Table: change in volume per atom and distance to the site's neighbours for arsenic-doped crystals

Below are the change in volume per atom and distance to the site's neighbours of 14 arsenic-doped crystals. None of these numbers comes from experiment. They were all calculated in the unnamed plane-wave code at the PBEsol level.

| crystal | crystal structure | defect | change in volume (%) | mean distance to neighbours (Å) |
|---|---|---|---|---|
| Ag5HgSn2 | Pm | As-doped, cell of 32 atoms | -0.7 | 2.971 |
| Cd3Te2Se | C2 | As-doped, cell of 24 atoms | -0.3 | 2.609 |
| TaN | WC type | As-doped, cell of 36 atoms | 3.5 | 2.375 |
| MgBi2O6 | P4_2/mnm | As-doped, cell of 36 atoms | -3.2 | 1.892 |
| Fe2SeO | Cmmm | As-doped, cell of 32 atoms | 3.0 | 2.216 |
| Si2Ge3Sn | I-4m2 | As-doped, +1% biaxial strain in the (001) plane, cell of 30 atoms | 0.0 | 2.560 |
| VW2Si3Ge3 | Cm | As-doped, cell of 27 atoms | 0.6 | 2.659 |
| TiSi2 | Fddd | As-doped, cell of 36 atoms | 0.4 | 2.682 |
| InAgSe2 | I-42d | As-doped, cell of 40 atoms | -0.3 | 2.551 |
| GaP | wurtzite | As-doped, cell of 48 atoms | 0.9 | 2.497 |
| InP | wurtzite | As-doped, cell of 36 atoms | 0.6 | 2.610 |
| SiSn | zinc blende | As-doped, cell of 32 atoms | -0.7 | 2.486 |
| Si2Ge2SnC | P3m1 | As-doped, −2% biaxial strain in the (0001) plane, cell of 24 atoms | 0.2 | 2.368 |
| AuSn | Cmcm | As-doped, −1.5% biaxial strain in the (11-20) plane, cell of 32 atoms | -0.7 | 2.785 |

Look at the distance to the site's neighbours and change in volume per atom columns side by side. No clear trend appears in this set. Start with the extremes. As-doped Ag5HgSn2 has the largest distance to the site's neighbours in the table, at 2.971 Å. As-doped MgBi2O6 has the smallest, at 1.892 Å.